### Mean nearest-neighbour distance and density for a set of crystals of space group P4/mmm

Listed below are the mean nearest-neighbour distance and density of 9 crystals of space group P4/mmm, as calculated with PBEsol in VASP. No calculation is needed for the mean atomic mass, which follows from the formula alone.

| crystal | mean nearest-neighbour distance (Å) | density (g/cm³) | mean atomic mass (u) |
|---|---|---|---|
| CrPdPt2 | 2.72 | 15.973 | 137.14 |
| CoCuW2 | 2.60 | 15.383 | 122.54 |
| Zr2PN | 2.47 | 6.278 | 56.86 |
| CrCo | 2.44 | 8.841 | 55.46 |
| LaSc2AlO6 | 2.16 | 4.539 | 35.18 |
| ZrNbGe2O6 | 2.15 | 5.381 | 42.54 |
| Ti2SnPbO6 | 2.11 | 7.182 | 51.76 |
| Pb2BiPO6 | 2.08 | 8.896 | 75.03 |
| CaCrO2 | 2.06 | 4.405 | 31.02 |

Sorting by mean atomic mass brings out a trend: the mean nearest-neighbour distance is mostly larger where the mean atomic mass is higher, even if not in every case. One exception is Pb2BiPO6: its mean atomic mass is higher than that of LaSc2AlO6 (75.03 u against 35.18 u), yet its mean nearest-neighbour distance is smaller, at 2.08 Å against 2.16 Å. The largest mean nearest-neighbour distance in the table belongs to CrPdPt2, at 2.72 Å, and the smallest to CaCrO2, at 2.06 Å.